Computed maximum gap near the Fermi level, maximum atomic spin moment and outward shift of the neighbours of zinc vacancies in crystals that contain oxygen

The following table gives the maximum gap near the Fermi level, maximum atomic spin moment and outward shift of the neighbours for 8 zinc vacancies in crystals that contain oxygen. These values come from r2SCAN calculations carried out in VASP.

```
crystal     crystal structure                                      defect  max. gap near the Fermi level (eV)  max. spin moment of an atom (μB)  mean outward shift of neighbours (Å)
Mg2Zn3O5                   Cm  Zn vacancy (site 2 of 3), cell of 29 atoms                                2.18                             0.297                                   0.2
Zn2AlGa3O8               R-3m                Zn vacancy, cell of 27 atoms                                2.92                             0.516                                   0.1
ScZnInO4                  R3m                Zn vacancy, cell of 27 atoms                                1.90                             0.522                                   0.3
ZnCO3                    R-3c                Zn vacancy, cell of 39 atoms                                4.48                             0.115                                   0.1
MgZn3O4                  Pmm2  Zn vacancy (site 2 of 2), cell of 31 atoms                                1.82                             0.283                                   0.2
ZnSiO3                    R32                Zn vacancy, cell of 39 atoms                                3.92                             0.230                                   0.1
MgZn5O6                  C222  Zn vacancy (site 3 of 3), cell of 23 atoms                                1.48                             0.370                                   0.3
Mg4ZnO5                  R-3m                Zn vacancy, cell of 39 atoms                                4.50                             0.218                                   0.1
```

The Zn vacancy in Mg4ZnO5 has the largest maximum gap near the Fermi level in the table, and the Zn vacancy in MgZn5O6 has the smallest maximum gap near the Fermi level. Crystals with a larger outward shift of the neighbours tend to have a smaller maximum gap near the Fermi level. Compared with the Zn vacancy in MgZn3O4, the Zn vacancy in ScZnInO4 has a larger outward shift of the neighbours (0.3 Å against 0.2 Å) but a larger maximum gap near the Fermi level (1.90 eV against 1.82 eV), contrary to the trend.